Below are the Young's modulus and volume per atom of 15 crystals that contain scandium. All values were calculated with PET-OMAD-S, using UPET.

```
crystal        structure  Young's modulus (GPa)  volume per atom (Å³)
ScInAsN             P3m1                   45.5                 20.05
ScPO4           I4_1/amd                  213.4                 10.47
ScCo2Si2          I4/mmm                  237.4                 13.23
YSc3Sb4             R-3m                   92.6                 25.45
ScNbVMo               Pm                  104.2                 16.39
YSc4Al4InN10         P-1                  329.5                 10.52
ScAlIn2N4           P2/m                  274.6                 11.18
YSc2InN4            Cmme                  292.8                 12.32
ScAl2In2N5         I-4m2                  170.8                 13.08
ScVSi2            Pmn2_1                  209.4                 14.99
Sc2GeS4             Cccm                  105.4                 19.95
YSc2AlN4            Pmmm                  330.0                 11.29
Sc2Al2GaN5           R3m                  177.1                 12.13
Sc2HfN3             Immm                  413.8                 11.16
ScPt3         Cu3Au type                  247.9                 15.41
```

The highest Young's modulus belongs to Sc2HfN3 (413.8 GPa), the lowest Young's modulus to ScInAsN (45.5 GPa). In most cases, a crystal whose volume per atom is larger has a lower Young's modulus. YSc2InN4 and ScPO4 run against this tendency. YSc2InN4 has the larger volume per atom, 12.32 Å³ against 10.47 Å³, but its Young's modulus, 292.8 GPa, is higher than the 213.4 GPa of ScPO4.